### Computed Fermi velocity and density of states near the Fermi level for a set of crystals of three elements

For 14 crystals of three elements, the Fermi velocity and density of states near the Fermi level were calculated with r2SCAN in VASP and are given in the table. Structures had been relaxed with PBE before these calculations. The mean atomic mass column follows directly from each formula.

| crystal | mean Fermi velocity (×10⁵ m/s) | DOS within 0.2 eV of the Fermi level (states/eV per atom) | mean atomic mass (u) |
|---|---|---|---|
| AlCuAg (I4mm) | 11.52 | 0.21 | 66.13 |
| Al2CuAg (Cm) | 10.36 | 0.30 | 56.34 |
| In2SbAs (C222) | 10.08 | 0.39 | 106.58 |
| NiAgSn2 (P-3m1) | 7.98 | 0.41 | 101.00 |
| AuSbS2 (R-3m) | 6.33 | 0.25 | 95.71 |
| CdCuS2 (R3m) | 3.71 | 0.58 | 60.02 |
| Fe2CoNi (P2/m) | 3.65 | 0.71 | 57.33 |
| Co2NiRh (P3m1) | 3.47 | 0.84 | 69.87 |
| VMnP2 (P-3m1) | 3.10 | 0.51 | 41.96 |
| MnFe2Co (P4mm) | 2.79 | 0.89 | 56.39 |
| CrFeAs2 (P-3m1) | 2.74 | 1.01 | 64.42 |
| TiVCo2 (Pmm2) | 2.37 | 1.15 | 54.17 |
| Cr2GaCo (Heusler) | 2.35 | 1.08 | 58.16 |
| FeCoB2 (Amm2) | 2.20 | 0.55 | 34.10 |

On the whole, as Fermi velocity rises, density of states near the Fermi level falls, with some departures. The tendency fails for MnFe2Co and FeCoB2. Although MnFe2Co has the higher Fermi velocity (2.79 ×10⁵ m/s against 2.20 ×10⁵ m/s), its density of states near the Fermi level is higher (0.89 states/eV per atom against 0.55 states/eV per atom).

One more exception: for In2SbAs the Fermi velocity is higher than for AuSbS2, 10.08 ×10⁵ m/s compared with 6.33 ×10⁵ m/s, but the density of states near the Fermi level is higher, 0.39 states/eV per atom compared with 0.25 states/eV per atom. For the 3 crystals that contain silver, the mean Fermi velocity is 9.95 ×10⁵ m/s, against 3.89 ×10⁵ m/s for the others. The highest Fermi velocity in the table belongs to AlCuAg (11.52 ×10⁵ m/s), the lowest to FeCoB2 (2.20 ×10⁵ m/s).